### Calculated formation energy and volume per atom for crystals that contain arsenic

Formation energy and volume per atom of 15 crystals that contain arsenic, from MACE-MPA-0 calculations in MACE 0.3.16.

```
crystal             formation energy (eV/atom)  volume per atom (Å³)
AlGa2AsN2 (P3m1)                        -0.486                  14.5
AlPtIrAs (Pmn2_1)                       -0.541                  16.0
Al2Ga4AsP5 (P1)                         -0.475                  21.4
Ca4AsPO (I4mm)                          -1.732                  22.8
Ga5As4P (Imm2)                          -0.368                  23.0
EuPdPtAs2 (P4/nmm)                      -0.781                  19.9
Ca4SbAsO (I4mm)                         -1.719                  25.0
In3SbAsP (Imm2)                         -0.179                  30.6
In4B2Sb3As3 (C2)                         0.085                  26.0
Ba2TaAsO6 (Fm-3m)                       -2.615                  14.7
ScAs (P6_3/mmc)                         -1.160                  25.8
Co2W2BAs (Pmn2_1)                       -0.216                  11.7
Cd2As2O7 (C2/m)                         -1.396                  14.5
Ga5InAs6 (Cm)                           -0.321                  24.7
GaB2As3 (P3m1)                           0.061                  16.6
```

Formation energy ranges from -2.615 eV/atom for Ba2TaAsO6 to 0.085 eV/atom for In4B2Sb3As3. No clear link between volume per atom and formation energy appears here.